All 7 films with (001) faces that contain silicon in the table were run through SIESTA 5.4.2 with AM05 to obtain their work function and density of states near the Fermi level. No relaxation was part of these runs. The structures had already been relaxed with PBE.

| crystal | crystal structure | film | work function (eV) | DOS within 0.2 eV of the Fermi level (states/eV per atom) |
|---|---|---|---|---|
| NiSi(001) | Pnma | 8.4 Å | 4.265 | 0.471 |
| ZrSi2(001) | Cmcm | 3.7 Å | 3.975 | 0.542 |
| Ti4PtSi3(001) | – | 10 Å, Pt at the surface | 3.953 | 0.936 |
| Ti4AlSi3(001) | – | 10 Å, Al at the surface | 3.898 | 0.825 |
| TiSi(001) | Pnma | 10.0 Å | 3.784 | 0.856 |
| Ti4Si3Sn(001) | – | 10 Å, Sn at the surface | 3.678 | 0.623 |
| SrPtSi(001) | P2_13 | 9.8 Å | 2.845 | 0.518 |

Plotted against each other, density of states near the Fermi level and work function scatter without a clear trend in this set.